The band gaps of selected crystals that contain bromine, as calculated

What follows is a table of band gaps for 7 crystals that contain bromine, computed with ABINIT at the G0W0@PBE level. Structural relaxation was done in a separate, earlier step with r2SCAN, and the values here were computed on the resulting structures. No calculation is needed for the mean atomic mass, which is obtained from the composition given by the formula.

```
crystal                     mean atomic mass (u)  band gap (eV)
K2IBr (P4/mmm)                              71.2          6.323
PbBrCl (Cmmm)                              107.5          3.888
CsSnBr3 (cubic perovskite)                  98.3          1.096
CuBr (zinc blende)                          71.7          1.025
Li2IBr (P4/mmm)                             55.2          6.202
Na2IBr (P4/mmm)                             63.2          5.933
NaBr (rock salt)                            51.4          6.676
```

Of all entries, NaBr has the largest band gap, at 6.676 eV, while CuBr has the smallest band gap, at 1.025 eV. As a rule, though not without exceptions, the crystals whose band gap is larger are those whose mean atomic mass is lower. One departure from this trend is PbBrCl: its band gap of 3.888 eV is larger than that of CuBr (1.025 eV), yet its mean atomic mass, 107.5 u, is higher than the 71.7 u of CuBr. In the series Li2IBr 6.202 eV, Na2IBr 5.933 eV, K2IBr 6.323 eV, where only one element changes as it moves down its group, the band gap does not change in one direction throughout.